**Table of shear modulus, mean nearest-neighbour distance, elastic constant C12 and elastic constant C11 for crystals of two elements**

Listed below are 10 crystals of two elements with their shear modulus, mean nearest-neighbour distance, elastic constant C12 and elastic constant C11, as calculated with MACE-MPA-0 in MACE 0.3.16.

| crystal | structure | shear modulus (GPa) | mean nearest-neighbour distance (Å) | C12 (GPa) | C11 (GPa) |
|---|---|---|---|---|---|
| NbSe | NiAs type | 85.0 | 2.641 | 103 | 240 |
| NiW3 | Cu3Au type | 74.5 | 2.744 | 255 | 349 |
| YZn2 | cubic Laves | 36.7 | 2.878 | 38 | 116 |
| ScAs | rock salt | 56.0 | 2.746 | 32 | 186 |
| AlPt3 | Cu3Au type | 86.4 | 2.774 | 196 | 308 |
| CrB2 | P6_3/mmc | 215.1 | 1.863 | 172 | 597 |
| MgAu | CsCl type | 27.7 | 2.859 | 66 | 92 |
| AlP | wurtzite | 43.0 | 2.380 | 69 | 153 |
| ScAl | CsCl type | 54.4 | 2.940 | 66 | 122 |
| Mg7Zr | Fm-3m | 20.2 | 3.185 | 37 | 52 |

Of the crystals listed, Mg7Zr had the largest mean nearest-neighbour distance, 3.185 Å, and CrB2 had the smallest mean nearest-neighbour distance, 1.863 Å. The table showed a tendency for crystals of higher elastic constant C11 to have a smaller mean nearest-neighbour distance. Not every crystal followed this tendency. AlPt3, with an elastic constant C11 of 308 GPa, had a higher elastic constant C11 than AlP (153 GPa), yet its mean nearest-neighbour distance of 2.774 Å was larger than the 2.380 Å of AlP.